### Computed mean nearest-neighbour distance and surface energy for a set of films with (010) faces

Each of the 11 films with (010) faces in the table has its mean nearest-neighbour distance and surface energy from a calculation with PET-OMat-S, run in UPET.

| crystal | crystal structure | film | mean nearest-neighbour distance (Å) | surface energy (J/m²) |
|---|---|---|---|---|
| GaIn3As2P2(010) | Cm | 10.4 Å | 2.5028 | 0.5 |
| OsSbSe(010) | P2_1/c | 9.5 Å | 2.4971 | 1.0 |
| TiNbSi2(010) | Immm | 6.7 Å | 2.5960 | 1.1 |
| TiNbGe4(010) | Amm2 | 5.6 Å | 2.6264 | 1.4 |
| NiPdSi2(010) | Pmn2_1 | 10.7 Å | 2.3527 | 1.5 |
| Ti2SiC(010) | Pmc2_1 | 4.7 Å | 2.1709 | 1.9 |
| ZrPtSi2(010) | Pmc2_1 | 6.9 Å | 2.5174 | 2.1 |
| Fe3CoNiPd(010) | Cm | 3.6 Å | 2.4134 | 2.2 |
| VPt2(010) | Immm | 5.7 Å | 2.6622 | 2.5 |
| CoNi3Si4(010) | Pmc2_1 | 11.3 Å | 2.2603 | 2.6 |
| VNi2(010) | Immm | 3.6 Å | 2.4255 | 2.8 |

The surface energy ranges from 0.5 J/m² for GaIn3As2P2(010) to 2.8 J/m² for VNi2(010). For these crystals, the surface energy and the mean nearest-neighbour distance appear unrelated. A mean surface energy of 2.3 J/m² holds for the 4 crystals that contain nickel, against 1.5 J/m² for the rest.